Crystals that contain oxygen: density and volume per atom

This table contains 11 crystals that contain oxygen with their density and volume per atom, calculated with PBE in VASP 6.6.1. Mean atomic mass is derived from the formula, not from the calculations.

| crystal | density (g/cm³) | mean atomic mass (u) | volume per atom (Å³) |
|---|---|---|---|
| SiGe3O8 (P-4m2) | 2.6 | 31.16 | 20.2 |
| CaHfTeO2 (I4mm) | 7.0 | 75.63 | 17.9 |
| NbSiO4 (R-3m) | 5.5 | 30.83 | 9.4 |
| SiO2 (Cm) | 1.7 | 20.03 | 19.3 |
| Y6WO12 (R-3) | 5.8 | 47.86 | 13.7 |
| TaNbAl2O8 (I-4) | 6.4 | 37.98 | 9.8 |
| ScAgO3 (P6_3cm) | 5.3 | 40.16 | 12.7 |
| Zn2Ni3O5 (R-3m) | 6.7 | 38.68 | 9.6 |
| LaSmCuO4 (I4mm) | 7.1 | 59.54 | 13.9 |
| Si3GeO8 (P312) | 2.4 | 23.74 | 16.7 |
| MgAlGaO4 (R3m) | 4.1 | 26.43 | 10.6 |

The data show a general tendency for mean atomic mass to increase as density increases. TaNbAl2O8 departs from the tendency relative to ScAgO3: density 6.4 g/cm³ against 5.3 g/cm³, mean atomic mass 37.98 u against 40.16 u. Its mean atomic mass is thus lower although its density is higher. Although ScAgO3 has heavier atoms, its volume per atom of 12.7 Å³, compared with 9.8 Å³ for TaNbAl2O8, makes it the less dense of the two. Likewise, Zn2Ni3O5 (density 6.7 g/cm³, mean atomic mass 38.68 u) and Y6WO12 (density 5.8 g/cm³, mean atomic mass 47.86 u) do not follow the tendency: Zn2Ni3O5 has the higher density, but its mean atomic mass is lower. Y6WO12 is less dense than Zn2Ni3O5 even though its atoms are heavier. The reason is that they take up more room: 13.7 Å³ per atom against 9.6 Å³. The largest value of density belongs to LaSmCuO4 (7.1 g/cm³), the smallest to SiO2 (1.7 g/cm³). Crystals that contain silicon (4 entries) have a mean density of 3.0 g/cm³, the others one of 6.1 g/cm³. Not all of these crystals are necessarily makeable. The calculations do not address this, and some crystals exist only on paper.